Recorded below are the work function and density of states near the Fermi level of 19 films that contain copper. Every value was calculated with PBE using Quantum ESPRESSO.

```
crystal	crystal structure	film	work function (eV)	DOS within 0.2 eV of the Fermi level (states/eV per atom)
AlCu(001)	–	13 Å, Cu at the surface	4.44	0.3
AlCu5(001)	P2/m	12.6 Å	4.87	0.3
CuAu(110)	P4/mmm	6.1 Å	4.97	0.3
CuAgAuSn(10-10)	–	8 Å, Ag at the surface	4.30	0.3
Zn2CuAg(110)	–	8 Å, Ag at the surface	4.43	0.4
MgCu2O3(010)	Pmmn	19.0 Å	5.44	0.4
NiCu5(100)	C2/m	11.4 Å	4.51	0.4
ZnCuSeS(11-20)	P3m1	7.6 Å	5.69	0.5
TiAl4Cu(100)	P4/nmm	8.1 Å	3.68	0.5
Al6Co2CuIr3(10-10)	P-3m1	3.6 Å	4.38	0.6
CuO(101)	P4_2/mmc	10.3 Å	5.41	0.6
InCuAuSb(11-20)	P3m1	4.3 Å	4.35	0.7
BaCoCuAs2(100)	I-4m2	8.3 Å	3.69	0.7
Sc3Cu2Ag4(001)	–	14 Å, Cu at the surface	4.61	0.8
AlCu2IN2(100)	I-4m2	3.8 Å	5.18	0.8
CoCuAg(010)	P2_1/m	6.7 Å	4.29	0.8
TiCu2Mo(100)	Pmn2_1	8.8 Å	4.51	0.9
TiCoCu2(110)	Pmmm	6.5 Å	4.46	1.0
CoNiCuIr(110)	Pmm2	8.5 Å	5.13	1.2
```

Between density of states near the Fermi level and work function the table reveals no consistent trend. The 3 crystals that contain titanium have a mean work function of 4.22 eV, the remainder one of 4.73 eV. No crystal in the table exceeds ZnCuSeS(11-20) in work function (5.69 eV), and none falls below TiAl4Cu(100) (3.68 eV).